**Density, bulk modulus and transverse speed of sound for a set of crystals that contain yttrium**

For 12 crystals that contain yttrium, we collect here the density, bulk modulus and transverse speed of sound as obtained from PET-OMat-S calculations carried out in UPET. The mean atomic mass simply reflects the formula of each crystal and is not a calculated result.

| crystal | structure | density (g/cm³) | bulk modulus (GPa) | mean atomic mass (u) | transverse speed of sound (km/s) |
|---|---|---|---|---|---|
| Y3Al4N7 | C2/m | 4.85 | 151.27 | 33.8 | 4.4 |
| YSc3InN5 | R3m | 5.45 | 178.05 | 40.9 | 4.6 |
| YMn2Al3 | P6/mmm | 4.47 | 98.69 | 46.6 | 3.5 |
| YGaN2 | P3m1 | 5.11 | 120.74 | 46.7 | 2.5 |
| YScInN3 | Imm2 | 6.13 | 161.28 | 48.5 | 3.9 |
| Y2ScInN4 | R-3m | 6.06 | 163.44 | 49.2 | 4.0 |
| YMnC | P4/nmm | 5.75 | 102.52 | 52.0 | 3.1 |
| HoY3N4 | Pm-3m | 6.90 | 155.95 | 61.0 | 4.2 |
| YAlAs2 | P4/mmm | 4.87 | 77.66 | 66.4 | 2.7 |
| YScGaAu | F-43m | 7.68 | 79.03 | 100.1 | 1.4 |
| ErYZnCd | F-43m | 7.37 | 55.80 | 108.5 | 1.9 |
| YNi2Pt3 | Cmmm | 13.33 | 165.74 | 131.9 | 2.2 |

On the whole, the mean atomic mass is lower where the transverse speed of sound is higher, although the trend is not strict. An example of an exception is provided by HoY3N4 and YGaN2. The transverse speed of sound is higher for HoY3N4 (4.2 km/s) than for YGaN2 (2.5 km/s), but the mean atomic mass is higher for HoY3N4, at 61.0 u against 46.7 u.

The mean transverse speed of sound is 3.9 km/s among the 6 crystals that contain nitrogen and 2.5 km/s among the remaining ones. At one end of the range stands YSc3InN5, with a transverse speed of sound of 4.6 km/s, and at the other YScGaAu, with 1.4 km/s.